We calculate the minimum direct gaps of 8 crystals that contain boron with PBE0@PBE, using GPAW, and collect the values in the table below. All calculations use structures relaxed beforehand with r2SCAN. Unlike the other columns, the mean atomic mass requires no calculation beyond the formula.

```
crystal,structure,mean atomic mass (u),minimum direct gap (eV)
AlB5N6,P3m1,13.8,7.06
B2O3,P3_121,13.9,9.55
Al5BN6,P3m1,19.1,6.24
AlIn3B2N6,Cm,39.8,2.40
Ga2BP3,Imm2,40.5,2.64
B2SbP,R3m,43.6,2.89
B2SbAs,R3m,54.6,2.72
GaBAs2,R3m,57.6,1.75
```

Where the minimum direct gap is larger, the mean atomic mass is mostly lower. The tendency does not hold between B2SbP and AlIn3B2N6: the minimum direct gap is 2.89 eV for B2SbP and 2.40 eV for AlIn3B2N6, but the mean atomic mass is 43.6 u for B2SbP and 39.8 u for AlIn3B2N6, so B2SbP has the higher mean atomic mass. GaBAs2 marks the lower end of the minimum direct gap values with 1.75 eV, and B2O3 the upper end with 9.55 eV.